### Formation energy, mean nearest-neighbour distance and density for a set of crystals that contain rhodium

Using SevenNet 0.13.0 with SevenNet-l3i5, formation energy, mean nearest-neighbour distance and density were computed for 10 crystals that contain rhodium, and these values make up the table below. The mean atomic mass is not a calculated result: it follows directly from the formula.

| crystal | structure | formation energy (eV/atom) | mean nearest-neighbour distance (Å) | density (g/cm³) | mean atomic mass (u) |
|---|---|---|---|---|---|
| MgRhP2 | R3m | -0.18 | 2.3000 | 3.8 | 47.29 |
| Al3NiRh | P3m1 | -0.78 | 2.5015 | 5.4 | 48.51 |
| Al8CoCuRh2Ru4 | Cmmm | -0.77 | 2.5723 | 7.4 | 59.28 |
| Ti2Al5Ni2Rh5 | P4mm | -0.89 | 2.5859 | 7.5 | 61.61 |
| Fe3Rh3Si2Ge | P-6 | -0.45 | 2.4613 | 8.1 | 67.23 |
| Al2Co3Rh3 | P-6m2 | -0.32 | 2.5970 | 8.7 | 67.44 |
| Rh3OsB8 | Amm2 | -0.27 | 1.9766 | 8.8 | 48.79 |
| RhMo2 | fluorite | 0.56 | 2.5944 | 9.1 | 98.27 |
| Co5Rh | C2/m | 0.03 | 2.4543 | 9.6 | 66.26 |
| NbRh | Pmma | -0.40 | 2.7659 | 10.1 | 97.91 |

Reading down the column, NbRh has the highest density, 10.1 g/cm³, and MgRhP2 the lowest, 3.8 g/cm³. Density and mean atomic mass tend to move together here, a higher density mostly coming with a higher mean atomic mass. Compare Rh3OsB8 with Ti2Al5Ni2Rh5. With 8.8 g/cm³ against 7.5 g/cm³, Rh3OsB8 has the higher density, and still its mean atomic mass is lower: 48.79 u against 61.61 u. Comparing Ti2Al5Ni2Rh5 with Rh3OsB8, we see that Ti2Al5Ni2Rh5 has the heavier atoms and yet the lower density. This follows from the room they take up, 13.6 Å³ per atom against 9.3 Å³, because density is mean atomic mass over volume per atom. Likewise, compare Co5Rh with Al2Co3Rh3. The density of Co5Rh is higher (9.6 g/cm³ versus 8.7 g/cm³), and still its mean atomic mass of 66.26 u is lower than that of Al2Co3Rh3, which is 67.44 u. Why is Al2Co3Rh3 less dense than Co5Rh despite its heavier atoms? Each atom occupies more space (12.9 Å³ against 11.4 Å³), and since density is mean atomic mass over volume per atom, this outweighs the extra mass. Calculations of this kind do not show whether all of these crystals can be made, and some of them exist only on paper.